## Computed Debye temperature, maximum zone-centre phonon frequency without LO shift, shear modulus and minimum optical phonon frequency of selected crystals that contain germanium

The Debye temperature, maximum zone-centre phonon frequency without LO shift, shear modulus and minimum optical phonon frequency shown for the following 15 crystals that contain germanium were obtained by calculation, with PET-MAD-S 1.6 as the method and UPET as the code.

| crystal | structure | elastic Debye temperature (K) | max. phonon at Γ, no LO shift (cm⁻¹) | shear modulus (GPa) | min. optical phonon at Γ (cm⁻¹) |
|---|---|---|---|---|---|
| Si4GeSnN8 | Pm | 629.8 | 1050 | 77.2 | 85 |
| Ge5SnN8 | Pm | 502.9 | 935 | 67.1 | 84 |
| GeSnO4 | Cmmm | 638.1 | 803 | 118.9 | 137 |
| Ge2SnC3 | Imm2 | 622.2 | 729 | 126.0 | 155 |
| GePbC2 | P3m1 | 430.0 | 718 | 86.8 | 57 |
| Si5Ge4SnC2 | Cm | 475.1 | 709 | 62.7 | 89 |
| GeSn4C3 | P-43m | 353.7 | 535 | 51.8 | 92 |
| TaNb3Si3Ge | Pm | 390.5 | 427 | 69.2 | 106 |
| ZrPd3Si3Ge | Pm | 305.7 | 343 | 39.0 | 56 |
| VAlGe2 | R3m | 185.9 | 323 | 10.5 | 59 |
| Ge4Sn | I-4m2 | 272.5 | 270 | 31.4 | 47 |
| TaRuGe | P4/nmm | 367.7 | 268 | 95.8 | 95 |
| VGe2Sb | R3m | 228.2 | 256 | 23.2 | 80 |
| Cs2GeSnCl6 | P4/mmm | 200.1 | 236 | 12.7 | -163 |
| Ge2PbSe3 | P-3m1 | 250.9 | 184 | 32.2 | -81 |

The minimum optical phonon frequency is highest for Ge2SnC3 and lowest for Cs2GeSnCl6, with values of 155 cm⁻¹ and -163 cm⁻¹. Crystals with a higher shear modulus tend to have a higher minimum optical phonon frequency as well. One exception is GePbC2. Its shear modulus of 86.8 GPa is higher than the 51.8 GPa of GeSn4C3, but its minimum optical phonon frequency, 57 cm⁻¹, is lower than that of GeSn4C3, 92 cm⁻¹. Imaginary phonon frequencies are given here as negative values. A structure with one or more of them is not stable in this form.